# Point defects in crystals that contain aluminium compared by maximum atomic spin moment and density of states near the Fermi level

The table covers 6 point defects in crystals that contain aluminium. For each one it lists the maximum atomic spin moment and density of states near the Fermi level, as calculated in CP2K with LDA. The crystal structures were relaxed beforehand with a different method, PBEsol.

```
crystal   crystal structure                                                       defect  max. spin moment of an atom (μB)  DOS within 0.4 eV of the Fermi level (states/eV per atom)
MnAlGe               P4/nmm                                 Mn vacancy, cell of 23 atoms                             2.451                                                       0.48
Al3CoCu2             P4/mmm  Co-on-Al antisite (next to 6 Al and 8 Cu), cell of 24 atoms                             0.427                                                       0.43
ZnAl4Ni                I422                                   Mn-doped, cell of 24 atoms                             1.525                                                       0.43
Mn3AlN                Pm-3m                                                        25% C                             1.225                                                       0.78
VAl3                 I4/mmm                                                     11.1% Cr                             0.952                                                       0.32
Al9Co7                Pm-3m            Al-on-Co antisite (site 2 of 3), cell of 32 atoms                             0.405                                                       0.51
```

The maximum atomic spin moment runs from 0.405 μB for the Al-on-Co antisite in Al9Co7 up to 2.451 μB for the Mn vacancy in MnAlGe. Knowing the maximum atomic spin moment of a crystal here tells you little about its density of states near the Fermi level.